Crystals that contain bromine compared by effective hole mass and band gap

Using PBE in FLEUR, we obtained the effective hole mass and band gap of 16 crystals that contain bromine. The table shows them. The mean atomic mass follows directly from the composition. It is not computed.

```
crystal,structure,hole mass (mₑ),band gap (eV),mean atomic mass (u)
Ag2BrF,P4/nmm,0.976,0.624,79
Ag3IBr2,P-3m1,0.519,0.643,102
LiAg3Br2Cl2,P4mm,0.568,0.861,70
KAuBr2,P-3m1,1.055,0.922,99
Cs2InBiBr4Cl2,I4/mmm,0.114,0.949,98
Tl12Br8NF,P4/m,0.451,1.046,142
CsPbBr3,cubic perovskite,0.181,1.794,116
NaAgIBr,R3m,0.874,1.925,84
PbBrF,P4/nmm,1.284,2.656,102
KTlBr2,P-3m1,1.194,3.240,101
K3IBr2,P-3m1,1.536,3.690,67
SrHBr,P4/nmm,0.763,3.833,56
RbKIBr,P4/mmm,1.300,3.978,83
NaBr,rock salt,1.052,4.087,51
Rb3BrCl2,P-3m1,1.565,4.447,68
Na2BrF,P4/mmm,1.605,4.470,36
```

The effective hole mass ranges from 0.114 mₑ for Cs2InBiBr4Cl2 to 1.605 mₑ for Na2BrF. Crystals with a larger band gap tend to have a larger effective hole mass. Compare CsPbBr3 with Ag2BrF. The band gap of CsPbBr3 is larger, at 1.794 eV against 0.624 eV. But its effective hole mass is smaller, at 0.181 mₑ against 0.976 mₑ.